For 7 crystals of space group I-4, the table gives the volume per atom and birefringence. The values come from calculations with PBE, carried out in VASP.

```
crystal    volume per atom (Å³)  birefringence, extraordinary less ordinary index
InPS4                      26.1                                             0.084
ZrHfSn2O8                  11.7                                            -0.105
AlPO4                      16.1                                             0.003
ZrSi4GeN8                  11.0                                             0.003
AlAsO4                     17.1                                             0.013
LiZnPS4                    21.9                                             0.035
AlNO4                      11.3                                             0.000
```

Crystals with a larger volume per atom tend to have a higher birefringence as well. The tendency does not hold for ZrHfSn2O8 and ZrSi4GeN8. Although the volume per atom is larger for ZrHfSn2O8, at 11.7 Å³ compared with 11.0 Å³, its birefringence of -0.105 is lower than the 0.003 of ZrSi4GeN8. A mean birefringence of -0.022 holds for the 4 crystals that contain oxygen. The rest have a mean of 0.041.